The table gives calculated mean nearest-neighbour distance, elastic constant C12 and elastic constant C44 for 8 elemental crystals. The calculations were done in GPAW 26.7.0 at the PBE+D3(BJ) level.

```
crystal	structure	mean nearest-neighbour distance (Å)	C12 (GPa)	C44 (GPa)
Cu	fcc	2.53	144	96.40
Au	bcc	2.83	164	71.77
As	R-3m	2.54	35	54.25
Mg	bcc	3.04	40	35.85
S	P3_121	2.09	6	13.27
Sb	Pm-3m	3.05	15	9.86
Bi	Pm-3m	3.23	9	4.75
Te	Pm-3m	3.15	31	1.96
```

The elastic constant C44 ranges from 1.96 GPa for Te up to 96.40 GPa for Cu. Crystals with a higher elastic constant C44 mostly also have a higher elastic constant C12. S and Te depart from this pattern. The elastic constant C44 is higher for S (13.27 GPa) than for Te (1.96 GPa), yet the elastic constant C12 of S, at 6 GPa, is lower than the 31 GPa found for Te.